## Computed surface energy and mean nearest-neighbour distance for a set of films that contain gallium

Listed below are the surface energy and mean nearest-neighbour distance of 7 films that contain gallium, each computed at the SevenNet-0 level with SevenNet.

```
crystal           crystal structure    film  surface energy (J/m²)  mean nearest-neighbour distance (Å)
Ga2InSb3(010)                  Imm2  13.5 Å                    0.3                                2.708
ZnGaAu(10-10)                 P-62m  12.5 Å                    0.6                                2.667
GaSb(11-20)                wurtzite   6.6 Å                    0.3                                2.658
AlGaBSb3(11-20)                P3m1   8.3 Å                    0.2                                2.444
ScGaO3(10-10)              P6_3/mmc  11.4 Å                    0.7                                1.988
ScGa2InO6(10-10)              P-3m1   5.7 Å                    0.7                                1.960
GaN(10-10)                 wurtzite   8.4 Å                    1.5                                1.891
```

The surface energy tended to be lower where the mean nearest-neighbour distance was larger, with some exceptions. The trend was broken by ZnGaAu(10-10) and AlGaBSb3(11-20): although the mean nearest-neighbour distance was larger for ZnGaAu(10-10) (2.667 Å) than for AlGaBSb3(11-20) (2.444 Å), the surface energy of ZnGaAu(10-10) was higher, at 0.6 J/m² against 0.2 J/m². The largest mean nearest-neighbour distance in the set belonged to Ga2InSb3(010), at 2.708 Å, while GaN(10-10) had the smallest mean nearest-neighbour distance, at 1.891 Å.